The table lists mean nearest-neighbour distance and density of states near the Fermi level for 12 films that contain silicon. All values were calculated with PBEsol in VASP.

| crystal | crystal structure | film | mean nearest-neighbour distance (Å) | DOS within 0.2 eV of the Fermi level (states/eV per atom) |
|---|---|---|---|---|
| Ce2AlFe2Si(100) | – | 8 Å, Al at the surface | 2.43 | 1.33 |
| NiRuSi(10-10) | P-62m | 11.5 Å | 2.38 | 1.01 |
| Ti2SiGe(010) | P-6m2 | 5.2 Å | 2.51 | 0.93 |
| TiSi(010) | Pnma | 3.6 Å | 2.47 | 0.88 |
| HfSi(001) | – | 8 Å, Hf at the surface | 2.54 | 0.80 |
| TiTaSi2(11-20) | – | 7 Å, Si at the surface | 2.49 | 0.77 |
| ZnBeFe2Ni2Si2(110) | – | 8 Å, Zn at the surface | 2.30 | 0.61 |
| Ti5Si2Ge8(010) | – | 11 Å, Si at the surface | 2.59 | 0.54 |
| Si2Sn3Sb5(100) | – | 15 Å, Si at the surface | 2.91 | 0.49 |
| TaSi2(001) | I4/mmm | 8.2 Å | 2.54 | 0.39 |
| Co2NiSi6(10-10) | P-3m1 | 13.0 Å | 2.28 | 0.37 |
| Si3C(11-20) | P3m1 | 6.8 Å | 1.97 | 0.25 |

The density of states near the Fermi level and the mean nearest-neighbour distance appear unrelated here.